# Results for crystals with the rutile structure: volume per atom and lattice parameter c

The table below lists the volume per atom and lattice parameter c of 10 crystals with the rutile structure, which we calculate with SevenNet-0 in SevenNet 0.13.0.

| crystal | volume per atom (Å³) | c (Å) |
|---|---|---|
| IrO2 | 11.00 | 3.185 |
| TaO2 | 11.98 | 2.882 |
| Ti2N | 12.44 | 3.033 |
| PbO2 | 14.77 | 3.451 |
| CaH2 | 15.71 | 3.618 |
| Zr2N | 16.38 | 3.292 |
| SiS2 | 18.11 | 3.231 |
| NbS2 | 20.95 | 3.411 |
| PbCl2 | 34.67 | 4.453 |
| PbI2 | 48.38 | 4.772 |

On the whole, the volume per atom rises with the lattice parameter c, with some exceptions. The tendency does not hold for PbO2 and SiS2. With 3.451 Å against 3.231 Å, PbO2 has the larger lattice parameter c, yet its volume per atom is smaller: 14.77 Å³ against 18.11 Å³.

The mean lattice parameter c is 4.225 Å among the 3 crystals that contain lead and 3.236 Å among the others. PbI2 has the largest lattice parameter c in the table, 4.772 Å, and TaO2 has the smallest, 2.882 Å.